# Maximum shift of a host atom and defect formation energy for a set of cadmium interstitials

Below you will find 17 cadmium interstitials with their maximum shift of a host atom and defect formation energy, all of them computed with PET-OMat-S in UPET 0.3.1.

```
crystal     crystal structure                                                                        defect  max. shift of a host atom (Å)  defect formation energy (eV)
Zn3CdTe4                 P3m1                                             Cd interstitial, cell of 33 atoms                          0.223                           1.6
Cd3Se2S                 I-4m2                                             Cd interstitial, cell of 31 atoms                          0.164                           1.9
Al2CdSe4                  I-4                                             Cd interstitial, cell of 36 atoms                          0.287                           1.8
CdO                  wurtzite                                             Cd interstitial, cell of 37 atoms                          0.356                           1.7
MgCd2AsP                 P3m1                                             Cd interstitial, cell of 31 atoms                          0.744                           1.6
Cd4Te2SeS                 R3m                                             Cd interstitial, cell of 33 atoms                          0.245                           1.5
CdTe              zinc blende                                             Cd interstitial, cell of 33 atoms                          0.127                           1.4
ZnCdGe2O6                  R3                                             Cd interstitial, cell of 41 atoms                          0.432                           3.7
CdHgSeS                   R3m                                             Cd interstitial, cell of 29 atoms                          3.045                           0.9
Zn3Cd4SeS6                R3m                                             Cd interstitial, cell of 43 atoms                          2.263                           2.3
CdSe                   Cmc2_1  Cd interstitial, −0.8% biaxial strain in the (11-20) plane, cell of 33 atoms                          0.159                           1.7
CdS                 rock salt                                             Cd interstitial, cell of 33 atoms                          0.498                           3.0
MgZn3Cd2O6                 C2                                             Cd interstitial, cell of 37 atoms                          1.888                           2.8
CaCd3              Cu3Au type                                             Cd interstitial, cell of 33 atoms                          0.765                          −0.7
CaCd2As2                P-3m1                                             Cd interstitial, cell of 31 atoms                          0.174                           2.1
RbCdF3       cubic perovskite                                             Cd interstitial, cell of 41 atoms                          0.673                           2.8
Mg5Cd                    C2/m                                             Cd interstitial, cell of 37 atoms                          2.402                           1.8
```

The defect formation energy ranges from −0.7 eV for the Cd interstitial in CaCd3 to 3.7 eV for the Cd interstitial in ZnCdGe2O6. Comparing the maximum shift of a host atom with the defect formation energy, there is no clear relation between them for this set of crystals. Taking the 3 crystals that contain oxygen on their own, their defect formation energy averages 2.7 eV, against 1.7 eV for the rest. All defects here are neutral. Their energies refer to atoms exchanged with the pure elements.